**Mean nearest-neighbour distance and surface energy for a set of films with (001) faces that contain nitrogen**

Calculations with SevenNet-0, carried out in SevenNet, provide the mean nearest-neighbour distance and surface energy of the 10 films with (001) faces that contain nitrogen listed in the table below.

<table>
<tr><th>crystal</th><th>crystal structure</th><th>film</th><th>mean nearest-neighbour distance (Å)</th><th>surface energy (J/m²)</th></tr>
<tr><td>HfN(001)</td><td>rock salt</td><td>20.4 Å</td><td>2.21</td><td>1.0</td></tr>
<tr><td>Ti2N(001)</td><td>I4_1/amd</td><td>4.4 Å</td><td>2.01</td><td>1.8</td></tr>
<tr><td>Nb3N5(001)</td><td>Cmcm</td><td>10.3 Å</td><td>1.96</td><td>1.0</td></tr>
<tr><td>ZrN(001)</td><td>rock salt</td><td>6.9 Å</td><td>2.26</td><td>1.3</td></tr>
<tr><td>TiN(001)</td><td>rock salt</td><td>8.5 Å</td><td>2.08</td><td>1.4</td></tr>
<tr><td>Ti6CN5(001)</td><td>Cmmm</td><td>12.8 Å</td><td>2.09</td><td>1.5</td></tr>
<tr><td>InN(001)</td><td>rock salt</td><td>20.9 Å</td><td>2.30</td><td>0.2</td></tr>
<tr><td>Ca3AsN(001)</td><td>Pnma</td><td>10.0 Å</td><td>2.49</td><td>0.6</td></tr>
<tr><td>Ta4N5(001)</td><td>I4/m</td><td>6.4 Å</td><td>2.10</td><td>1.3</td></tr>
<tr><td>GdN(001)</td><td>rock salt</td><td>19.7 Å</td><td>2.42</td><td>0.7</td></tr>
</table>

The largest mean nearest-neighbour distance in the table belongs to Ca3AsN(001), at 2.49 Å, while the smallest is that of Nb3N5(001), at 1.96 Å. A tendency can be observed for the mean nearest-neighbour distance to be smaller in crystals whose surface energy is higher, though not without exceptions. Compared with Nb3N5(001), Ti6CN5(001) has the higher surface energy (1.5 J/m² against 1.0 J/m²) and nevertheless the larger mean nearest-neighbour distance (2.09 Å against 1.96 Å), contrary to the tendency.